### Distance to the site's neighbours and change in volume per atom across point defects in crystals that contain nickel

This section reports the distance to the site's neighbours and change in volume per atom of 8 point defects in crystals that contain nickel. The values were computed at the PET-MAD-S 1.6 level using UPET.

```
crystal    crystal structure                                           defect  mean distance to neighbours (Å)  change in volume (%)
MgNiH2                P4/mmm  12.5% Zn, +1% biaxial strain in the (001) plane                            1.893                  5.85
Ti3NiS6                  R-3                                         8.33% Pt                            2.408                  0.57
Al4Ni3Pt              P4/mmm                                         8.33% Ag                            2.589                  2.45
NiSi                   P2_13                                         6.25% Au                            2.605                  3.26
NiPtSiGe              Pmn2_1                       Ag-doped, cell of 32 atoms                            2.667                  0.72
Ni3Cu3Sb2              P-4m2                       Pb-doped, cell of 32 atoms                            2.711                  0.57
HfNi2Sb             P6_3/mmc                                           25% Nb                            2.894                 -0.97
ScNi                  P4/mmm  6.25% Pt, +3% biaxial strain in the (001) plane                            2.965                  0.50
```

The table shows a tendency for the distance to the site's neighbours to decrease as the change in volume per atom increases. NiSi with 6.25% Au and Ti3NiS6 with 8.33% Pt run against this tendency. NiSi with 6.25% Au has the larger change in volume per atom (3.26 % against 0.57 %), yet its distance to the site's neighbours is larger (2.605 Å against 2.408 Å).